The table lists the density and minimum direct gap of 14 crystals of space group R3m, calculated with rev-vdW-DF2 in VASP.

```
crystal     density (g/cm³)  minimum direct gap (eV)
Mg2PCl                 1.82                     0.20
Mg2TeSe                3.53                     1.68
Ga2PBr                 3.91                     1.48
CdSnS2                 4.40                     0.90
GeSb2S4                4.53                     0.20
GaAlN2                 4.68                     2.62
Ge2BiSb3S8             4.93                     0.22
Ge2TeS                 5.31                     0.60
SnBiSbS4               5.48                     0.47
GeSb2Te4               6.29                     0.25
NaBiHN                 6.51                     1.94
SnPb4TeSe4             7.72                     0.26
Bi2SO2                 8.29                     1.55
Bi2SeO2                8.73                     1.21
```

Bi2SeO2 has the highest density in the table, 8.73 g/cm³, and Mg2PCl has the lowest density, 1.82 g/cm³. Sorting the rows by density leaves the minimum direct gap without any recognisable pattern.